**Point defects in crystals that contain copper: density of states near the Fermi level, defect formation energy and outward shift of the neighbours**

The following table holds calculated values. It gives the density of states near the Fermi level, defect formation energy and outward shift of the neighbours for 9 point defects in crystals that contain copper. The calculations used r2SCAN in the unnamed plane-wave code.

```
crystal,crystal structure,defect,DOS within 0.4 eV of the Fermi level (states/eV per atom),defect formation energy (eV),mean outward shift of neighbours (Å)
CdCu3O4,P3m1,"O vacancy (site 3 of 4), cell of 31 atoms",0.77,1.747,0.36
ZnCuS2,P-4m2,"Zn-on-Cu antisite, cell of 32 atoms",0.52,-1.386,0.05
In5CuSe8,F-43m,"Cu-on-In antisite (4-fold site), cell of 28 atoms",0.50,2.065,-0.14
NiCu2,I4/mmm,"Ni-on-Cu antisite, cell of 27 atoms",0.74,-0.001,-0.01
Ca3Cu2Cl2O4,I4/mmm,"O vacancy, cell of 43 atoms",0.12,2.965,-0.09
AlCuAg,Imm2,"Cu vacancy, cell of 26 atoms",0.23,0.360,-0.02
CuPd2Sn,Pmmm,"Sn-on-Cu antisite (next to 2 Cu, 6 Pd and 4 Sn), cell of 32 atoms",0.45,0.757,0.08
Cu3AsS4,P-43m,"S vacancy, cell of 31 atoms",0.33,0.967,0.39
TiAl2NiCu4,Pmmm,"Ni-on-Al antisite (next to 2 Al, 8 Cu and 2 Ti), cell of 32 atoms",0.58,0.051,-0.04
```

Knowing the outward shift of the neighbours of a crystal here says little about its density of states near the Fermi level. The outward shift of the neighbours ranges from -0.14 Å for the Cu-on-In antisite in In5CuSe8 to 0.39 Å for the S vacancy in Cu3AsS4. We consider neutral defects only. Each energy assumes that atoms are exchanged with the pure elements.